### Computed surface energy and mean nearest-neighbour distance of films with (10-10) faces

Below are 10 films with (10-10) faces. Their surface energy and mean nearest-neighbour distance come from calculations with PET-OMat-S, run in UPET.

| crystal | crystal structure | film | surface energy (J/m²) | mean nearest-neighbour distance (Å) |
|---|---|---|---|---|
| TaSiC2(10-10) | P6_3mc | 5.5 Å | 1.73 | 1.92 |
| SiC(10-10) | NiAs type | 9.9 Å | 2.61 | 2.00 |
| Al3Ni2(10-10) | P-3m1 | 7.0 Å | 2.17 | 2.39 |
| TiCrP(10-10) | P-62m | 11.1 Å | 2.36 | 2.39 |
| Pt2Si(10-10) | P-62m | 22.5 Å | 1.36 | 2.42 |
| TaW6(10-10) | R-3 | 6.8 Å | 3.29 | 2.65 |
| MnSb(10-10) | NiAs type | 3.5 Å | 0.75 | 2.69 |
| Na2Pt(10-10) | P6_3/mmc | 16.9 Å | 0.52 | 2.81 |
| CdSn2Te3(10-10) | P-3m1 | 7.8 Å | 0.22 | 2.93 |
| YAgPb(10-10) | P-62m | 6.5 Å | 1.02 | 2.97 |

The highest surface energy in this set belongs to TaW6(10-10), and the lowest surface energy belongs to CdSn2Te3(10-10). Their values are 3.29 J/m² and 0.22 J/m². Compare the columns for mean nearest-neighbour distance and surface energy. Where the mean nearest-neighbour distance is larger, the surface energy is mostly lower. Not every pair fits. Compare TaW6(10-10) (mean nearest-neighbour distance 2.65 Å, surface energy 3.29 J/m²) with TaSiC2(10-10) (mean nearest-neighbour distance 1.92 Å, surface energy 1.73 J/m²). The mean nearest-neighbour distance is larger for TaW6(10-10), and yet the surface energy is higher. Another exception is YAgPb(10-10) compared with Na2Pt(10-10). YAgPb(10-10) has the larger mean nearest-neighbour distance, 2.97 Å against 2.81 Å. Yet its surface energy is higher, 1.02 J/m² compared with 0.52 J/m². The mean nearest-neighbour distance alone does not fix the surface energy. TaW6(10-10) and MnSb(10-10) have a similar mean nearest-neighbour distance, 2.65 Å and 2.69 Å, and still a clearly different surface energy, 3.29 J/m² and 0.75 J/m².